**Density and volume per atom of crystals that contain molybdenum**

We calculate the density and volume per atom of 15 crystals that contain molybdenum with PBE, running VASP, and collect the results in this table.

\begin{tabular}{lrr}
\hline
crystal & density (g/cm³) & volume per atom (Å³) \\
\hline
MoSi4 (C2/m) & 4.23 & 16.35 \\
PtMoTe3 (P4mm) & 8.06 & 27.76 \\
TbMo (rock salt) & 10.06 & 21.03 \\
CuMo7 (Cmmm) & 9.91 & 15.40 \\
Mo3H (Pm-3n) & 8.81 & 13.61 \\
Zr3MoS (P4mm) & 6.58 & 20.29 \\
MoSi5 (P-6m2) & 4.41 & 14.85 \\
IrMo2 (P6/mmm) & 13.80 & 15.41 \\
CdMo (WC type) & 9.64 & 17.95 \\
MoSi4 (Cmmm) & 4.21 & 16.41 \\
TaMo2C3 (I4mm) & 8.71 & 13.00 \\
Mo3Si (Fm-3m) & 8.81 & 14.89 \\
BaMo3 (P6\_3/mmc) & 6.37 & 27.71 \\
Mo2Cl (P4/nmm) & 6.63 & 18.97 \\
MoSe3 (P4/mmm) & 6.55 & 21.10 \\
\hline
\end{tabular}

Across these crystals, the volume per atom and the density do not relate in any obvious pattern. Mean atomic mass (u) divided by volume per atom (Å³) gives density in u/Å³, and the factor 1.6605 turns this into g/cm³.